Crystals of space group P-6m2: calculated band gaps

We calculated the band gaps for 7 crystals of space group P-6m2 and collected the results in the table below. The method was PBE, and the program was Elk 10.4.9. As a first step, done beforehand, the crystal structures had been relaxed with rVV10. Unlike the other columns, the mean atomic mass needed no calculation. We worked it out from the formula.

```
crystal  mean atomic mass (u)  band gap (eV)
NbWTe4                 131.19            0.0
NbWSe4                  98.77            0.0
WMoTe4                 131.70            0.8
WMoSe4                  99.28            0.9
GaN                     41.87            1.2
AlN                     20.49            1.9
BN                      12.41            4.3
```

As a rule, a higher mean atomic mass went along with a smaller band gap in this table. The rule was a tendency, and it had exceptions. The trend breaks for WMoTe4 and NbWSe4. Although the mean atomic mass of WMoTe4 is higher (131.70 u, compared with 98.77 u for NbWSe4), the band gap of WMoTe4 is larger (0.8 eV, compared with 0.0 eV). The 4 crystals that contain tungsten had a mean band gap of 0.4 eV. For the other crystals the mean was 2.5 eV.

Band gaps calculated with PBE are usually smaller than measured ones.